The table below lists the maximum zone-centre phonon frequency without LO shift and mean nearest-neighbour distance of 13 crystals that contain gold. All values were calculated with PBEsol in GPAW 26.7.0.

<table>
<tr><th>crystal</th><th>structure</th><th>max. phonon at Γ, no LO shift (cm⁻¹)</th><th>mean nearest-neighbour distance (Å)</th></tr>
<tr><td>GaAuS2</td><td>I-42d</td><td>357</td><td>2.36</td></tr>
<tr><td>CaAuBi</td><td>half-Heusler</td><td>179</td><td>2.97</td></tr>
<tr><td>SrAuGe3</td><td>I4mm</td><td>221</td><td>2.73</td></tr>
<tr><td>AlAu</td><td>Fd-3m</td><td>211</td><td>2.80</td></tr>
<tr><td>AgAu2N</td><td>P4/mmm</td><td>512</td><td>2.13</td></tr>
<tr><td>Li2AuSb</td><td>F-43m</td><td>318</td><td>2.82</td></tr>
<tr><td>LiAuI2</td><td>R3m</td><td>289</td><td>2.75</td></tr>
<tr><td>CuAuSn2</td><td>P-3m1</td><td>213</td><td>2.66</td></tr>
<tr><td>TiAu2</td><td>I4/mmm</td><td>226</td><td>2.80</td></tr>
<tr><td>AlAuTe2</td><td>I-42d</td><td>309</td><td>2.66</td></tr>
<tr><td>Cd2AuSn</td><td>F-43m</td><td>98</td><td>3.02</td></tr>
<tr><td>AuPt</td><td>P4/mmm</td><td>175</td><td>2.81</td></tr>
<tr><td>AuW</td><td>CsCl type</td><td>103</td><td>2.77</td></tr>
</table>

It can be seen that mean nearest-neighbour distance and maximum zone-centre phonon frequency without LO shift mostly run in opposite directions: the crystals with a larger mean nearest-neighbour distance usually have a lower maximum zone-centre phonon frequency without LO shift. The trend does not hold everywhere. Compared with CuAuSn2, Li2AuSb has a larger mean nearest-neighbour distance (2.82 Å against 2.66 Å), but its maximum zone-centre phonon frequency without LO shift is higher (318 cm⁻¹ against 213 cm⁻¹). LiAuI2 and AuW have nearly the same mean nearest-neighbour distance, 2.75 Å and 2.77 Å, but clearly different values of maximum zone-centre phonon frequency without LO shift: 289 cm⁻¹ for LiAuI2 and 103 cm⁻¹ for AuW.